Below you will find volume per atom and density of 11 crystals of the Cu3Au type. The numbers come from PBEsol calculations run in VASP. Unlike the other columns, mean atomic mass follows from the chemical formula alone.

| crystal | mean atomic mass (u) | volume per atom (Å³) | density (g/cm³) |
|---|---|---|---|
| ScAl3 | 31 | 16.9 | 3.1 |
| MnBe3 | 20 | 8.4 | 4.1 |
| Al3Ag | 47 | 16.4 | 4.8 |
| In3As | 105 | 24.2 | 7.2 |
| La3In | 133 | 30.6 | 7.2 |
| Sn3Te | 121 | 27.2 | 7.4 |
| Ti3Ta | 81 | 16.9 | 8.0 |
| La3Pb | 156 | 30.7 | 8.4 |
| Fe3W | 88 | 11.4 | 12.8 |
| HfRu3 | 120 | 14.8 | 13.5 |
| Pt3Bi | 199 | 17.4 | 18.9 |

The volume per atom is largest for La3Pb, at 30.7 Å³, and smallest for MnBe3, at 8.4 Å³. Sorting by mean atomic mass mostly sorts by volume per atom as well: crystals with a higher mean atomic mass generally show a larger volume per atom.

Compare Fe3W with ScAl3: Fe3W has the higher mean atomic mass, 88 u against 31 u, and still its volume per atom is smaller, 11.4 Å³ against 16.9 Å³. Although Sn3Te and HfRu3 nearly match in mean atomic mass, at 121 u and 120 u, they are well apart in volume per atom, at 27.2 Å³ and 14.8 Å³.